Calculated electron mean free path at 300 K and elastic constant C11 of crystals that contain nickel

Data: electron mean free path at 300 K and elastic constant C11 of 13 crystals that contain nickel, each value calculated in the unnamed plane-wave code with r2SCAN.

```
crystal             electron mean free path at 300 K (nm)  C11 (GPa)
Al2NiRh (P4/mmm)                                     19.2      274.6
Al2NiRu (P4/mmm)                                     18.0      314.6
Al3NiPtRh (P4mm)                                     16.3      255.1
TaNi3 (I4/mmm)                                       14.6      330.3
AlNiCu (P3m1)                                        11.9      239.1
AlNiRh (P3m1)                                        10.4      335.8
GaNi (CsCl type)                                      9.2      199.1
TaAlCoNi (P4mm)                                       7.7      313.8
TaAlNiCu (P4mm)                                       5.6      223.8
NiMo3 (Cu3Au type)                                    5.5      297.2
NiS (NiAs type)                                       3.2      189.0
V3Ni (Pm-3n)                                          1.8      403.9
TiNiWMo (F-43m)                                       1.6      305.5
```

In the table, Al2NiRh has the longest electron mean free path at 300 K, at 19.2 nm, and TiNiWMo has the shortest electron mean free path at 300 K, at 1.6 nm. Sorting by the elastic constant C11 does not give any clear pattern in the electron mean free path at 300 K. For the 3 crystals that contain rhodium, the electron mean free path at 300 K averages 15.3 nm, compared with 7.9 nm for all others. Al2NiRu and TaAlCoNi have nearly the same elastic constant C11 (314.6 GPa and 313.8 GPa) but clearly different values of electron mean free path at 300 K (18.0 nm and 7.7 nm).